## Lattice parameter a and formation energy in crystals of space group P-31c that contain fluorine

Listed below are 17 crystals of space group P-31c that contain fluorine with their lattice parameter a and formation energy, as computed with PBE+U in VASP. The column of mean atomic mass depends only on the formula of each crystal, not on the calculations.

```
crystal   a (Å)  formation energy (eV/atom)  mean atomic mass (u)
SrVTlF6   6.156                      -3.271                    51
SrVAgF6   5.842                      -3.120                    40
SrFePdF6  5.750                      -2.688                    40
CrCdAgF6  5.705                      -2.436                    43
BaNaFeF6  5.698                      -3.306                    37
CdCoAgF6  5.603                      -2.054                    44
BaMnCuF6  5.566                      -2.986                    41
SrCrCuF6  5.558                      -3.015                    35
NaCaCrF6  5.504                      -3.475                    25
GaNiAgF6  5.426                      -2.298                    39
CaFeCuF6  5.409                      -2.839                    30
SrNiCuF6  5.347                      -2.782                    36
SrLiVF6   5.304                      -3.591                    29
ZnCrCuF6  5.270                      -2.422                    33
CaLiVF6   5.223                      -3.591                    24
LiCrPtF6  5.208                      -2.374                    41
LiMgFeF6  5.029                      -3.179                    22
```

The table shows a tendency for the lattice parameter a to rise with the mean atomic mass. LiCrPtF6 and NaCaCrF6 are one exception. LiCrPtF6 has the higher mean atomic mass of the two, 41 u compared with 25 u, while its lattice parameter a, 5.208 Å, is smaller than that of NaCaCrF6, 5.504 Å.